For 7 crystals of space group P-6m2 that contain nitrogen, we calculated the minimum direct gap and mean nearest-neighbour distance with vdW-DF-cx, using SIESTA 5.4.2. The results are collected in the table. The mean atomic mass follows from the formula of each crystal, so it is not a calculated result.

```
crystal	mean atomic mass (u)	minimum direct gap (eV)	mean nearest-neighbour distance (Å)
BN	12	4.20	1.459
GaBN2	27	1.88	1.705
AlBAsN	32	0.73	1.897
GaBAsN	42	0.76	1.916
InBAsN	54	0.77	2.029
Sc3GaN4	33	1.22	2.103
CaInH2N	34	0.74	2.213
```

Of all crystals in the table, CaInH2N has the largest mean nearest-neighbour distance (2.213 Å), and BN has the smallest mean nearest-neighbour distance (1.459 Å). The mean nearest-neighbour distance and the mean atomic mass tend to move together in this table, although not every pair of crystals follows the pattern. Sc3GaN4 and GaBAsN go against this tendency. The mean nearest-neighbour distance is 2.103 Å for Sc3GaN4 and 1.916 Å for GaBAsN, so it is larger for Sc3GaN4, but the mean atomic mass of Sc3GaN4 is lower: 33 u compared with 42 u. A further exception appears when CaInH2N is compared with InBAsN. The mean nearest-neighbour distance of CaInH2N is larger, at 2.213 Å versus 2.029 Å, while the mean atomic mass of CaInH2N is lower, at 34 u versus 54 u. The series AlBAsN 1.897 Å, GaBAsN 1.916 Å, InBAsN 2.029 Å replaces one element by the next one down its group, and each replacement raises the mean nearest-neighbour distance.